# Defect formation energy and maximum shift of a host atom of point defects in crystals that contain silicon: calculated values

The table lists the defect formation energy and maximum shift of a host atom of 9 point defects in crystals that contain silicon, calculated with PET-OMat-S in UPET.

| crystal | crystal structure | defect | defect formation energy (eV) | max. shift of a host atom (Å) |
|---|---|---|---|---|
| SiGeN2O | Cm | Ge vacancy, cell of 29 atoms | 9.807 | 0.37 |
| Si2GeN4 | Cc | N-on-Ge antisite, cell of 28 atoms | 6.810 | 0.32 |
| SiGe | zinc blende | Ge interstitial, cell of 33 atoms | 3.569 | 1.43 |
| Co3NiSi8 | Pmmm | Si interstitial, cell of 25 atoms | 2.875 | 0.23 |
| Si7Ge8Sn | Cm | Si vacancy (site 1 of 7), cell of 31 atoms | 2.248 | 0.54 |
| SiO2 | Pna2_1 | Li interstitial, cell of 25 atoms | 0.279 | 0.25 |
| CoNi3Si8 | Pm-3m | Ni-on-Si antisite, cell of 24 atoms | 0.229 | 0.10 |
| Si5Sn3 | P1 | Si-on-Sn antisite (next to 2 Si and 2 Sn), cell of 32 atoms | 0.088 | 0.20 |
| TiCoSi2Ge2 | R3m | Ti interstitial, cell of 25 atoms | -0.311 | 0.23 |

The data showed a general tendency for the defect formation energy to be higher where the maximum shift of a host atom was larger. The comparison of the Ge interstitial in SiGe with the Ge vacancy in SiGeN2O ran counter to this: a maximum shift of a host atom of 1.43 Å against 0.37 Å came with a defect formation energy of 3.569 eV against 9.807 eV, so the defect formation energy of the Ge interstitial in SiGe was lower.

Defect energies were computed for neutral defects, taking the pure elements as the reservoir for exchanged atoms.